Results for cobalt-doped crystals: distance to the site's neighbours and change in volume per atom

The table lists the distance to the site's neighbours and change in volume per atom of 11 cobalt-doped crystals, which I calculated with PBEsol in the unnamed plane-wave code.

```
crystal     crystal structure                      defect  mean distance to neighbours (Å)  change in volume (%)
NbN                 NiAs type  Co-doped, cell of 48 atoms                             2.20                -0.588
BaIn9Ir2               P6/mmm  Co-doped, cell of 24 atoms                             2.72                -1.351
Pt2Si                  I4/mmm  Co-doped, cell of 24 atoms                             2.63                -1.706
MnPt8                  I4/mmm  Co-doped, cell of 27 atoms                             2.72                -0.901
CuPt7                   Fm-3m  Co-doped, cell of 32 atoms                             2.74                -0.002
In5CuSe8                F-43m  Co-doped, cell of 28 atoms                             2.43                -3.649
Zr2InPd2Sb              I-42d  Co-doped, cell of 24 atoms                             2.64                -1.348
AlCu                     C2/m  Co-doped, cell of 30 atoms                             2.53                -0.661
AlGaO3                    R-3  Co-doped, cell of 40 atoms                             2.02                 0.086
AlAgO2               P6_3/mmc  Co-doped, cell of 32 atoms                             1.92                -0.380
Ti2PdPt9               P4/mmm  Co-doped, cell of 24 atoms                             2.70                -1.163
```

At the top of the range in distance to the site's neighbours is Co-doped CuPt7 with 2.74 Å, at the bottom Co-doped AlAgO2 with 1.92 Å. In this table I see no clear relation between the change in volume per atom and the distance to the site's neighbours. Averaged over the 3 crystals that contain aluminium, the distance to the site's neighbours is 2.16 Å, against 2.60 Å for the rest.